Computed values of minimum direct gaps for crystals of space group P-4m2

Calculations with LDA, run in GPAW, provide the minimum direct gaps of the 15 crystals of space group P-4m2 listed below. The crystal structures used in these calculations had previously been relaxed with PBEsol. The mean atomic mass given in the table is derived from the composition rather than from the calculations.

| crystal | minimum direct gap (eV) | mean atomic mass (u) |
|---|---|---|
| B2PN | 0.4 | 17 |
| ZrTiO4 | 2.4 | 34 |
| GaAlP2 | 1.5 | 40 |
| Zr2HfGeO8 | 1.0 | 47 |
| Al2Ga3InP6 | 1.3 | 47 |
| Si3Sn | 0.5 | 51 |
| GaInN2 | 0.4 | 53 |
| LuNbO4 | 1.9 | 55 |
| YTaO4 | 2.7 | 56 |
| ZrSnC2 | 0.5 | 58 |
| GaAlAs2 | 1.0 | 62 |
| Cs2Ge2Br3Cl3 | 0.5 | 76 |
| Mg3CdTe4 | 1.7 | 87 |
| Zn3CdTe4 | 0.9 | 102 |
| ZnCd2HgTe4 | 0.2 | 125 |

At the upper end of the range of minimum direct gaps stands YTaO4 with 2.7 eV, and at the lower end ZnCd2HgTe4 with 0.2 eV. The minimum direct gap and the mean atomic mass show no evident connection across these crystals. The 4 crystals that contain oxygen have a mean minimum direct gap of 2.0 eV, compared with 0.8 eV for the others.